# Table of electron affinity, band gap and surface energy for films that contain lead

Here we compare 11 films that contain lead. For each one the table gives the electron affinity, band gap and surface energy. The values come from PBE calculations in VASP 6.6.1.

\begin{tabular}{lrrrrr}
\hline
crystal & crystal structure & film & electron affinity (eV) & band gap (eV) & surface energy (J/m²) \\
\hline
PbCO3(001) & Pnma & 8.6 Å & 2.67 & 3.24 & 0.24 \\
CdPbSeS(11-20) & R3m & 8.5 Å & 3.55 & 1.73 & 0.25 \\
Sn4PbSe5(100) & I4/mmm & 4.3 Å & 3.52 & 1.24 & 0.14 \\
SnPbO2(11-20) & R3m & 5.7 Å & 3.25 & 1.07 & 0.01 \\
SnPbTeS(11-20) & R3m & 8.8 Å & 3.60 & 0.96 & 0.17 \\
SiGePbC(11-20) & R3m & 3.9 Å & 3.90 & 0.82 & 0.71 \\
Pb5Te4Se(100) & C2/m & 6.6 Å & 3.91 & 0.65 & 0.35 \\
SiPb(10-10) & wurtzite & 3.8 Å & 4.07 & 0.63 & 0.44 \\
Sn2PbS3(10-10) & P-3m1 & 3.6 Å & 4.02 & 0.58 & 0.34 \\
SnPbTe3(11-20) & R3m & 6.5 Å & 4.40 & 0.33 & 0.22 \\
Ge2SnPb(11-20) & R3m & 4.5 Å & 4.12 & 0.27 & 0.45 \\
\hline
\end{tabular}

PbCO3(001) shows the smallest electron affinity, 2.67 eV. SnPbTe3(11-20) shows the largest, 4.40 eV. As a rule, a larger band gap comes with a smaller electron affinity. The rule is a tendency, not a law. An exception is CdPbSeS(11-20) against SnPbO2(11-20). Its band gap is larger (1.73 eV against 1.07 eV), yet its electron affinity is larger (3.55 eV against 3.25 eV).